Computed densities of states near the Fermi level for crystals that contain oxygen

The values below are calculated with LDA in FLEUR MaX-R8.1 and cover the densities of states near the Fermi level of 14 crystals that contain oxygen. The structures come from a prior relaxation with PBEsol. Only the mean atomic mass derives from the formula itself, not from the calculations.

```
crystal           structure  mean atomic mass (u)  DOS within 0.2 eV of the Fermi level (states/eV per atom)
VAuSeO                 Pmm2                  85.7                                                       0.76
LaO               rock salt                  77.5                                                       0.50
HfTiCO               P4/mmm                  63.6                                                       0.39
HfTiCO                  R3m                  63.6                                                       0.35
Ba2TiTaO6            P4/mmm                  59.9                                                       0.21
AlFeBi2O6              C2/m                  59.7                                                       0.29
Sr2HfRuO6              I4/m                  55.1                                                       0.35
InAgO3                  R3m                  54.1                                                       0.29
ZrV2PbO6              Fm-3m                  49.6                                                       0.60
Sr2RuSnO6             Fm-3m                  49.1                                                       0.46
NbFeSn2O6            P4/mmm                  48.2                                                       0.34
V2GePbO6              Fm-3m                  47.8                                                       0.38
SrNbO3     cubic perovskite                  45.7                                                       0.23
SrNiO2               P4/mmm                  44.6                                                       0.80
```

The highest density of states near the Fermi level belongs to SrNiO2, with 0.80 states/eV per atom. At the other end, the density of states near the Fermi level of Ba2TiTaO6 is lowest, with 0.21 states/eV per atom. Across the table, the density of states near the Fermi level does not follow the mean atomic mass in any clear way. The 3 crystals that contain vanadium have a mean density of states near the Fermi level of 0.58 states/eV per atom, and the others one of 0.38 states/eV per atom.